Data on surface energy and mean nearest-neighbour distance for films with (100) faces

This table gives the surface energy and mean nearest-neighbour distance of 7 films with (100) faces. Every value was computed with SevenNet-0 using SevenNet 0.13.0.

| crystal | crystal structure | film | surface energy (J/m²) | mean nearest-neighbour distance (Å) |
|---|---|---|---|---|
| TiSi2(100) | Cmcm | 5.3 Å | 1.7 | 2.4869 |
| NbVAsP(100) | Imm2 | 10.0 Å | 1.6 | 2.4676 |
| Al4CuRu(100) | I422 | 9.0 Å | 1.3 | 2.4998 |
| SrHfO3(100) | I4/mcm | 8.6 Å | 1.2 | 2.1238 |
| Pt2SiGe(100) | Pmn2_1 | 7.3 Å | 0.9 | 2.3924 |
| Y2BiO2(100) | I4/mmm | 3.9 Å | 0.7 | 2.3624 |
| CaTiBePb2(100) | P4/nmm | 4.5 Å | 0.6 | 2.6811 |

TiSi2(100) has the highest surface energy in the table, at 1.7 J/m², and CaTiBePb2(100) the lowest, at 0.6 J/m². Comparing mean nearest-neighbour distance with surface energy across the entries reveals no clear pattern.